Crystals of space group R3m, calculated density and mean nearest-neighbour distance

For 9 crystals of space group R3m, density and mean nearest-neighbour distance were calculated with MACE-MPA-0 using MACE and are tabulated below. The formula alone gives the mean atomic mass. It is not a calculated result.

\begin{tabular}{lrrr}
\hline
crystal & density (g/cm³) & mean nearest-neighbour distance (Å) & mean atomic mass (u) \\
\hline
LiAlS2 & 2.027 & 2.244 & 24.5 \\
Si7Ge & 2.693 & 2.370 & 33.7 \\
KNbO3 & 4.356 & 2.088 & 36.0 \\
Mg2Zn3Te5 & 4.624 & 2.723 & 88.3 \\
AlIn6As3P4 & 4.691 & 2.562 & 76.0 \\
MnCdTe2 & 5.023 & 2.799 & 105.6 \\
TiN & 5.301 & 2.107 & 30.9 \\
TiTaCN & 10.176 & 2.157 & 63.7 \\
MnFeNiPt & 11.710 & 2.549 & 91.1 \\
\hline
\end{tabular}

Of all entries, MnCdTe2 has the largest mean nearest-neighbour distance and KNbO3 the smallest mean nearest-neighbour distance, at 2.799 Å and 2.088 Å. Crystals with a larger mean nearest-neighbour distance mostly have a higher mean atomic mass. LiAlS2 is an exception: its mean nearest-neighbour distance is larger than that of KNbO3 (2.244 Å against 2.088 Å), yet its mean atomic mass is lower (24.5 u against 36.0 u).

Calculations of this kind cannot tell whether each crystal can be made, and some of them exist only on paper.